Screening results: mean nearest-neighbour distance and density for crystals of space group I-4

This table brings together the mean nearest-neighbour distance and density of 17 crystals of space group I-4. The numbers come from calculations with PBEsol in VASP.

\begin{tabular}{lrr}
\hline
crystal & mean nearest-neighbour distance (Å) & density (g/cm³) \\
\hline
W2SiGeO8 & 1.84 & 8.2 \\
ZrHfNbGeO8 & 1.91 & 7.3 \\
SrCaHfSnO6 & 2.15 & 6.7 \\
In2HgSe4 & 2.61 & 6.3 \\
In2CuAgTe4 & 2.64 & 6.1 \\
Ga5Sb4As & 2.55 & 5.5 \\
ZnCdSiTe4 & 2.58 & 5.4 \\
MgGaInTe4 & 2.69 & 5.2 \\
MgCo4O5 & 1.91 & 5.2 \\
AlInCdSe4 & 2.47 & 5.1 \\
ScZn2PN4 & 1.81 & 4.8 \\
Li2AlInTe4 & 2.67 & 4.5 \\
MgCu4S5 & 2.24 & 4.1 \\
AlGaS5 & 2.31 & 3.0 \\
SiGeO4 & 1.65 & 2.9 \\
Mg2SiSnP4 & 2.36 & 2.9 \\
Na2AlBS4 & 2.19 & 2.3 \\
\hline
\end{tabular}

We see no clear connection between the mean nearest-neighbour distance and the density across these crystals. Of all the crystals, 3 contain sulfur. Their mean density is 3.1 g/cm³, against 5.4 g/cm³ for the remaining ones. At the top of the range, the density of W2SiGeO8 is highest, at 8.2 g/cm³. At the bottom sits Na2AlBS4, with 2.3 g/cm³. A nearly equal mean nearest-neighbour distance, 1.84 Å for W2SiGeO8 and 1.81 Å for ScZn2PN4, does not mean a similar density: here it is 8.2 g/cm³ against 4.8 g/cm³.